### Calculated maximum atomic spin moments of crystals of three elements

In this section I turn to 13 crystals of three elements. Their maximum atomic spin moments, as listed below, come from calculations with r2SCAN+rVV10 that I carried out in VASP 6.6.1. The crystal structures used here had previously been relaxed with PBE+D3(BJ). Note that only the mean atomic mass is not calculated here: it is determined by the formula.

\begin{tabular}{lrrr}
\hline
crystal & structure & mean atomic mass (u) & max. spin moment of an atom (μB) \\
\hline
ReTeS & P-6m2 & 115.29 & 0.76 \\
ReMoSe4 & P-6m2 & 99.67 & 0.83 \\
VReSe4 & P-6m2 & 92.17 & 0.84 \\
ReSnS4 & P2\_1/m & 72.19 & 0.85 \\
VMoS4 & P-6m2 & 45.86 & 0.96 \\
V2Se3S & P3m1 & 61.81 & 1.07 \\
VAsBr & P3m1 & 68.59 & 1.11 \\
VAsSe4 & P-6m2 & 73.62 & 1.14 \\
Hf2MoS6 & C2/m & 71.70 & 1.33 \\
VBiSe4 & P3m1 & 95.97 & 1.57 \\
VPt2Se6 & C2/m & 101.66 & 1.70 \\
NbFeS4 & P-6m2 & 46.17 & 2.16 \\
CoRuBr6 & P-31m & 79.93 & 2.40 \\
\hline
\end{tabular}

The maximum atomic spin moment ranges from 0.76 μB for ReTeS to 2.40 μB for CoRuBr6. For these crystals, maximum atomic spin moment and mean atomic mass seem to vary independently of one another. Averaged over the 4 crystals that contain rhenium, the maximum atomic spin moment is 0.82 μB. For the remaining crystals the mean is 1.49 μB.